Computed densities of states near the Fermi level of crystals of four elements

Below are 10 crystals of four elements. Their densities of states near the Fermi level come from LDA+SOC calculations carried out in GPAW. A relaxation with PBEsol preceded these calculations and fixed the structures. The mean atomic mass needs no calculation beyond the formula itself.

| crystal | structure | DOS within 0.2 eV of the Fermi level (states/eV per atom) | mean atomic mass (u) |
|---|---|---|---|
| AlBPN | P3m1 | 0.270 | 20.7 |
| AlGaAsN | P3m1 | 0.145 | 46.4 |
| AlSbPN | P3m1 | 0.284 | 48.4 |
| GaInAsN | P3m1 | 0.102 | 68.4 |
| HfTi2TaSi4 | Pmmm | 0.568 | 70.9 |
| GaInSbP | P3m1 | 0.159 | 84.3 |
| GaInSbAs | P3m1 | 0.112 | 95.3 |
| Al2InAgTe4 | I-4 | 0.081 | 98.4 |
| HfTaW2Si4 | Pmmm | 0.512 | 104.9 |
| PtIrSiGe | Pmn2_1 | 0.154 | 122.0 |

The density of states near the Fermi level and the mean atomic mass vary here without a clear connection.

Whether every crystal listed here can actually be made is not settled by these calculations, and some are purely hypothetical.